The table below lists the lattice parameter a and density of states near the Fermi level of 15 crystals of space group Pmc2_1 that contain germanium, all calculated with PBEsol in GPAW 26.7.0. Keep in mind that this kind of calculation says nothing about whether every one of these crystals can be made. Some are known only on paper.

```
crystal    a (Å)  DOS within 0.2 eV of the Fermi level (states/eV per atom)
PtIrGe2   3.6751                                                        0.2
CoPtSiGe  3.4337                                                        0.2
ScTaSiGe  3.7842                                                        0.2
NiPtSiGe  3.5171                                                        0.3
ScNbSiGe  3.7664                                                        0.3
PdPtSiGe  3.5989                                                        0.3
Ti2SiGe   3.6758                                                        0.3
NiIrSiGe  3.4221                                                        0.3
CoNiGe2   3.3725                                                        0.4
ScVSiGe   3.6945                                                        0.4
ZrPtGe2   3.1735                                                        0.5
ZrNiGe2   3.0419                                                        0.6
TiPtGe2   3.3509                                                        0.6
Ta2SiGe   4.0990                                                        0.7
V2SiGe    3.8507                                                        1.1
```

Comparing the density of states near the Fermi level with the lattice parameter a row by row, no consistent pattern shows up. For ScVSiGe 3.6945 Å, ScNbSiGe 3.7664 Å, ScTaSiGe 3.7842 Å the lattice parameter a goes up with each step down the group. Ta2SiGe has the largest lattice parameter a in the table at 4.0990 Å, while ZrNiGe2 has the smallest at 3.0419 Å.